# Crystals of space group Cmm2: lattice parameter c and band gap

Calculations with AM05, run in SIESTA 5.4.2, provide the lattice parameter c and band gap of the 8 crystals of space group Cmm2 listed below.

```
crystal     c (Å)  band gap (eV)
Mg3HgSe2S2  5.860          1.722
Si2GeSnO8   5.826          1.893
Mg3CdSe2S2  5.862          2.302
HfSi2GeO8   5.826          2.262
HfTiV2O8    5.961          0.000
ZrSi2GeO8   5.857          2.078
HfTiV2Se8   7.036          0.000
SiGeSn2O8   6.090          0.875
```

The 3 crystals that contain hafnium have a mean lattice parameter c of 6.274 Å, compared with 5.899 Å for the others. As a rule, those crystals whose band gap is larger have a lattice parameter c that is smaller. An exception is Mg3CdSe2S2 compared with Si2GeSnO8. Its band gap is larger: 2.302 eV versus 1.893 eV. Its lattice parameter c is larger: 5.862 Å versus 5.826 Å. As is usual for AM05, the calculated band gaps are likely smaller than measured ones.